## Volume per atom, density and band gap in crystals of space group I-4 that contain tellurium

The volume per atom, density and band gap of 18 crystals of space group I-4 that contain tellurium were calculated with PBEsol, using VASP, and are collected in the table. The mean atomic mass requires no calculation, since it is fixed by the chemical formula.

```
crystal      volume per atom (Å³)  mean atomic mass (u)  density (g/cm³)  band gap (eV)
LiLaTe2O8                   13.34                    44            5.490            2.1
MgCu2SiTe4                  27.27                    86            5.251            0.5
GaCu2BTe4                   23.91                    90            6.232            0.7
AlGaCu2Te4                  26.87                    92            5.672            0.7
InCu2BTe4                   25.25                    95            6.274            0.7
Al2CdTe4                    31.74                    97            5.058            1.7
ZnCu2GeTe4                  26.62                    97            6.046            0.0
CdCu2SiTe4                  27.43                    97            5.886            0.3
Al2InAgTe4                  29.40                    98            5.557            0.0
CdCu2GeTe4                  28.07                   103            6.081            0.0
Li2SnPbTe4                  35.49                   106            4.972            0.3
ZnAg2SnTe4                  31.17                   114            6.062            0.0
GaInTe5                     31.68                   118            6.159            0.8
AlCdAgHgTe4                 32.09                   120            6.198            0.5
Cu2SnPbTe4                  31.85                   120            6.278            0.0
In2CuAuTe4                  31.07                   125            6.684            0.0
ZnAu2GeTe4                  29.28                   130            7.390            0.0
GaAuHg2Te4                  31.97                   147            7.650            0.0
```

The volume per atom ranges from 13.34 Å³ for LiLaTe2O8 to 35.49 Å³ for Li2SnPbTe4. A larger volume per atom generally goes with a higher mean atomic mass in this set.

Li2SnPbTe4 and ZnAu2GeTe4 run counter to this trend. The volume per atom is 35.49 Å³ for Li2SnPbTe4 and 29.28 Å³ for ZnAu2GeTe4, whereas the mean atomic mass is 106 u and 130 u, so that the mean atomic mass of Li2SnPbTe4 is lower despite its larger volume per atom. A similar departure occurs for MgCu2SiTe4 and InCu2BTe4. Although MgCu2SiTe4 has the larger volume per atom (27.27 Å³, compared with 25.25 Å³ for InCu2BTe4), the mean atomic mass of MgCu2SiTe4 is lower, at 86 u against 95 u. Separating the 3 crystals that contain tin from the others gives mean volume per atom values of 32.84 Å³ and 27.73 Å³, respectively.